All values in the table below are results of calculations with SevenNet-0 in SevenNet. They give the outward shift of the neighbours and defect formation energy of 9 point defects in crystals that contain oxygen.

```
crystal	crystal structure	defect	mean outward shift of neighbours (Å)	defect formation energy (eV)
ScAlCdO4	R3m	Cd vacancy, cell of 27 atoms	0.04	4.1
Al2GaInO6	R3	In vacancy, cell of 39 atoms	0.11	7.0
SrTiO3	cubic perovskite	Sr vacancy, cell of 39 atoms	0.08	7.8
Ta2O5	Cmmm	Ta vacancy, cell of 27 atoms	-0.12	2.9
Cu2O	Cmme	Cu vacancy (site 2 of 2), +2.4% biaxial strain in the (110) plane, cell of 23 atoms	-0.06	-0.3
MgZnO2	R-3m	O vacancy (next to 6 Zn), cell of 31 atoms	-0.09	4.7
BaZr2PbO6	Amm2	O vacancy (6-fold site), cell of 29 atoms	0.13	5.5
ZnO	R3m	Zn vacancy, +1% biaxial strain in the (111) plane, cell of 31 atoms	0.27	2.5
ZnCdO2	Cm	Cd-on-Zn antisite (site 2 of 3), cell of 36 atoms	0.18	0.9
```

With respect to the outward shift of the neighbours, the extremes are the Zn vacancy in ZnO at 0.27 Å and the Ta vacancy in Ta2O5 at -0.12 Å. The outward shift of the neighbours gives no reliable indication of the defect formation energy in this set. All defects considered are neutral. Their energies are given for exchange of atoms with the pure elements.